Calculations with PBEsol, carried out in the unnamed plane-wave code, provided the density of states near the Fermi level, work function and mean nearest-neighbour distance of the 12 films with (001) faces given in the table.

\begin{tabular}{lrrrrr}
\hline
crystal & crystal structure & film & DOS within 0.2 eV of the Fermi level (states/eV per atom) & work function (eV) & mean nearest-neighbour distance (Å) \\
\hline
CrB(001) & Cmcm & 11.6 Å & 0.73 & 4.82 & 1.938 \\
W2C(001) & Pbcn & 7.8 Å & 0.62 & 4.06 & 2.075 \\
NiSi(001) & Pnma & 11.0 Å & 0.38 & 4.46 & 2.258 \\
NiSbSe(001) & P2\_13 & 9.0 Å & 0.45 & 4.58 & 2.414 \\
FeCo2(001) & Cmcm & 6.1 Å & 1.16 & 5.13 & 2.420 \\
RhGe(001) & Pnma & 12.9 Å & 0.46 & 4.63 & 2.443 \\
WMo2(001) & Cmcm & 4.4 Å & 0.99 & 4.56 & 2.552 \\
Ta2NbV2Si2Ge2(001) & – & 13 Å, V at the surface & 0.92 & 5.08 & 2.587 \\
Ti2Mo5(001) & C2/m & 13.9 Å & 0.99 & 3.94 & 2.605 \\
AuSn2(001) & Pbca & 11.8 Å & 0.43 & 4.35 & 2.704 \\
Pd(001) & fcc & 7.8 Å & 2.09 & 5.22 & 2.716 \\
Al(001) & – & 10 Å, Al at the surface & 0.48 & 4.34 & 2.834 \\
\hline
\end{tabular}

The mean nearest-neighbour distance is largest for Al(001) (2.834 Å) and smallest for CrB(001) (1.938 Å). Within this set, the mean nearest-neighbour distances and densities of states near the Fermi level show no evident correlation. Comparable values of the mean nearest-neighbour distance are obtained for AuSn2(001) and Pd(001) (2.704 Å and 2.716 Å). Their densities of states near the Fermi level, however, are clearly different: 0.43 states/eV per atom for AuSn2(001) and 2.09 states/eV per atom for Pd(001).